**A table of crystals that contain lithium and their density, refractive index, volume per atom and band gap**

VASP was used to compute the density, refractive index, volume per atom and band gap of 7 crystals that contain lithium with PBE. The table collects the results.

```
crystal       structure  density (g/cm³)  long-wavelength refractive index  volume per atom (Å³)  band gap (eV)
Li2HfN2           P-3m1            7.317                               2.7                 10.00          1.887
Li8Ge2SO7            Pm            2.914                               1.8                 10.91          2.827
Li4SO            P4/mmm            1.790                               1.9                 11.72          2.779
LiSbO3              R-3            4.946                               1.9                 11.86          2.824
Na7LiO4           P-43m            2.316                               1.8                 13.86          2.083
LiMgAs     half-Heusler            2.953                               2.8                 19.90          1.367
CsRbLi4I6          C2/m            3.736                               1.8                 37.32          3.619
```

As a rule, the band gap goes down as the refractive index goes up. It is a tendency, not a law. The tendency does not hold for LiSbO3 and Na7LiO4. With 1.9 against 1.8, LiSbO3 has the higher refractive index, but with 2.824 eV against 2.083 eV, its band gap is larger. At the top for band gap stands CsRbLi4I6, with 3.619 eV. At the bottom stands LiMgAs, with 1.367 eV.